### The maximum atomic spin moment and band gap of crystals that contain tin

For this report, the maximum atomic spin moment and band gap of 7 crystals that contain tin were calculated with revTPSS using VASP, and the results are collected in the following table. These calculations start from crystal structures which had been relaxed with r2SCAN beforehand. It should be said that the mean atomic mass does not come from the calculations but simply from the formula of each crystal.

| crystal | max. spin moment of an atom (μB) | mean atomic mass (u) | band gap (eV) |
|---|---|---|---|
| CoCu2SnSe4 (I-42m) | 2.2 | 77.6 | 0.000 |
| ZnCuSn2O6 (R3) | 0.6 | 46.2 | 0.000 |
| MnPtSn (P4_2/mmc) | 4.1 | 122.9 | 0.000 |
| CuRu2Sn (Heusler) | 0.5 | 96.1 | 0.000 |
| TiCo2SnO6 (R3) | 2.6 | 38.0 | 0.858 |
| ZnCuSn4O10 (Amm2) | 0.6 | 47.7 | 0.506 |
| CoSnO3 (R-3) | 2.6 | 45.1 | 0.289 |

Of all the crystals in the table, MnPtSn has the largest maximum atomic spin moment at 4.1 μB, while CuRu2Sn has the smallest maximum atomic spin moment at 0.5 μB. The maximum atomic spin moment does not follow the band gap in any obvious pattern across this set of crystals. Among the 4 crystals that contain copper, the maximum atomic spin moment averages 1.0 μB, whereas the other crystals average 3.1 μB.